Here 11 crystals that contain phosphorus are set side by side by their volume per atom, formation energy and density. Every value was computed with MACE-MPA-0 using MACE.

| crystal | structure | volume per atom (Å³) | formation energy (eV/atom) | density (g/cm³) |
|---|---|---|---|---|
| B6As3P2N | P3m1 | 12.09 | −0.035 | 4.2 |
| Ga6Sb3As2P | P31m | 26.31 | −0.230 | 5.1 |
| In4AsP3 | P-43m | 27.37 | −0.234 | 4.8 |
| Al2In5As5P2 | R3m | 26.88 | −0.288 | 4.7 |
| Li4Cu4As3P | Amm2 | 15.41 | −0.382 | 4.8 |
| AlGa5As4P2 | R3 | 22.72 | −0.401 | 4.5 |
| NiP | Pbca | 12.74 | −0.441 | 5.8 |
| AlGa3AsP3 | R3m | 21.48 | −0.450 | 3.9 |
| Al5P3N2 | R3m | 16.43 | −0.686 | 2.6 |
| Mg2SnPBr3 | P4/mmm | 26.16 | −0.875 | 4.0 |
| RbPH2O4 | P2_1/m | 14.21 | −2.002 | 2.7 |

In this set of crystals, the formation energy does not appear to depend in any clear way on the volume per atom.